# Debye temperature, density, minimum optical phonon frequency and mean nearest-neighbour distance across crystals of space group C2 that contain nitrogen

Here are 6 crystals of space group C2 that contain nitrogen, each with its Debye temperature, density, minimum optical phonon frequency and mean nearest-neighbour distance. The numbers come from calculations with PET-OMAD-S, run in UPET.

| crystal | elastic Debye temperature (K) | density (g/cm³) | min. optical phonon at Γ (cm⁻¹) | mean nearest-neighbour distance (Å) |
|---|---|---|---|---|
| Sc6AlGaN8 | 823 | 4.682 | 135.5 | 2.1660 |
| YSc6GaN8 | 764 | 4.931 | 82.6 | 2.2066 |
| ZrHf3Ta2N6 | 490 | 13.417 | 116.5 | 2.2039 |
| Ge3Sn3N8 | 397 | 6.271 | 74.8 | 1.8880 |
| Cu2NCl | 202 | 5.208 | 93.8 | 2.0226 |
| Cu2IN | 183 | 5.764 | 29.7 | 2.0269 |

Of all the crystals here, Sc6AlGaN8 has the highest Debye temperature, at 823 K. Cu2IN has the lowest, at 183 K. Look down the table, and a pattern appears. A higher minimum optical phonon frequency generally goes with a higher Debye temperature. ZrHf3Ta2N6 and YSc6GaN8 break the pattern. The minimum optical phonon frequency of ZrHf3Ta2N6, 116.5 cm⁻¹, is higher than the 82.6 cm⁻¹ of YSc6GaN8. Even so, its Debye temperature is lower: 490 K against 764 K. These results say nothing about whether each crystal can be made. Some of them are purely theoretical.